This table holds calculated values for 6 crystals of space group R3. It gives their volume per atom, effective electron mass and band gap. optB88-vdW in CP2K 2026.2 was used.

| crystal | volume per atom (Å³) | electron mass (mₑ) | band gap (eV) |
|---|---|---|---|
| ZnHgSn2O6 | 12.946 | 0.1 | 0.539 |
| Hf3Se5S | 25.176 | 0.5 | 0.668 |
| NaLiTaNbS6 | 20.775 | 0.6 | 0.881 |
| Al8AsP7 | 19.543 | 0.2 | 0.949 |
| Hf3SeS5 | 22.503 | 0.6 | 0.969 |
| BiSbBr6 | 35.364 | 0.7 | 2.345 |

Crystals with a larger volume per atom mostly have a larger effective electron mass. Hf3Se5S is an exception. Its volume per atom is larger than that of NaLiTaNbS6 (25.176 Å³ against 20.775 Å³). But its effective electron mass is smaller: 0.5 mₑ against 0.6 mₑ.